The table lists the maximum atomic spin moment and band gap of 10 crystals that contain nickel, calculated with LDA in Quantum ESPRESSO. Geometries come from a separate, earlier relaxation with rev-vdW-DF2. The column of mean atomic mass is fixed by the composition and does not depend on the calculations.

```
crystal	structure	max. spin moment of an atom (μB)	mean atomic mass (u)	band gap (eV)
NiPdW2O8	Immm	1.23	55.07	0.000
CrNiAs2Se6	C2	2.18	73.44	0.000
NiI2	CdI2 type	0.00	104.16	0.000
Ni2SBr2O	Pmm2	0.20	54.21	0.000
CrNiBr3Cl3	R3	2.48	57.09	0.000
NiBr2	CdI2 type	1.35	72.83	0.181
NiSnI6	R3	1.16	117.35	0.239
NiCl2	R-3m	1.42	43.20	0.538
NiSnBr6	R3	1.33	82.10	0.772
NiSnCl6	R3	1.42	48.76	1.054
```

Moving down the group gives a steady decline in band gap: NiSnCl6 1.054 eV, NiSnBr6 0.772 eV, NiSnI6 0.239 eV. No consistent trend links the band gap to the maximum atomic spin moment here. Crystals that contain tin, 3 in number, average 0.688 eV in band gap, while the remainder average 0.103 eV. NiBr2 and NiSnBr6 have nearly the same maximum atomic spin moment, 1.35 μB and 1.33 μB, but clearly different values of band gap, 0.181 eV and 0.772 eV.

Calculated with LDA, band gaps tend to fall short of measured ones. The calculations leave open whether each of these crystals can be made, and several exist only as theoretical structures.